### Worked example with crystals with the Heusler structure and their maximum atomic spin moment and degree of spin polarisation near the Fermi level

Each row of the table below is one of 16 crystals with the Heusler structure. The columns give the maximum atomic spin moment and degree of spin polarisation near the Fermi level, which we calculated with PBE in FLEUR. Before these calculations, the crystal structures had been relaxed with PBEsol.

| crystal | max. spin moment of an atom (μB) | degree of spin polarisation (%) |
|---|---|---|
| VRuGe2 | 1.98 | 2 |
| MnNi2Sb | 3.42 | 9 |
| Co2MoGe | 1.08 | 24 |
| MnNi2Ge | 3.26 | 26 |
| ZnCo2As | 0.70 | 26 |
| MnNi2Si | 3.18 | 31 |
| GaCoCu2 | 0.69 | 37 |
| MnMo2Si | 1.85 | 39 |
| VMn2Si | 0.56 | 44 |
| VBeFe2 | 0.54 | 67 |
| CoAg2Sn | 1.46 | 68 |
| VMn2Sn | 0.76 | 86 |
| TbZn2In | 5.80 | 87 |
| CrAlFe2 | 0.99 | 88 |
| MnRu2Si | 2.83 | 96 |
| MnFe2Si | 2.36 | 98 |

Of all the crystals, MnFe2Si had the highest degree of spin polarisation near the Fermi level (98 %), while VRuGe2 had the lowest (2 %). We looked for a trend between the maximum atomic spin moment and the degree of spin polarisation near the Fermi level and did not find one in this table.